### Table of substitution energy, change in volume per atom and gap between filled and empty levels for cadmium-doped crystals that contain sulfur

For 10 cadmium-doped crystals that contain sulfur, the table gives the substitution energy, change in volume per atom and gap between filled and empty levels as calculated with PBEsol in VASP.

```
crystal	crystal structure	defect	substitution energy (eV)	change in volume (%)	gap between filled and empty levels (eV)
Na2SO4	Fddd	Cd-doped, cell of 28 atoms	3.8	3.361	0.10
ZnGa2S4	I-4	Cd-doped, cell of 35 atoms	0.4	1.764	2.32
Zn3SeS2	Imm2	Cd-doped, cell of 30 atoms	0.5	1.623	1.58
MgZn3Se2S2	P3m1	Cd-doped, cell of 32 atoms	0.4	1.581	1.33
Mg3TeSeS	P3m1	Cd-doped, cell of 24 atoms	1.4	0.630	1.22
Hg2TeS	P3m1	Cd-doped, cell of 36 atoms	-0.6	-0.103	0.00
Cu2HgSnS4	I-42m	Cd-doped, cell of 32 atoms	-0.8	-0.113	0.00
Hg2SeS	P3m1	Cd-doped, cell of 36 atoms	-0.9	-0.166	0.00
TlBiSeS	R3m	Cd-doped, cell of 28 atoms	0.8	-2.057	0.00
MgTiBi2S6	R3	Cd-doped, cell of 30 atoms	0.5	-2.062	0.00
```

The 3 crystals that contain zinc have a mean gap between filled and empty levels of 1.74 eV, the others one of 0.19 eV. A larger change in volume per atom mostly goes with a larger gap between filled and empty levels. The tendency does not hold for Cd-doped Na2SO4 and Cd-doped Zn3SeS2: the change in volume per atom of Cd-doped Na2SO4 is larger (3.361 % against 1.623 %), but its gap between filled and empty levels, 0.10 eV, is smaller than that of Cd-doped Zn3SeS2, 1.58 eV.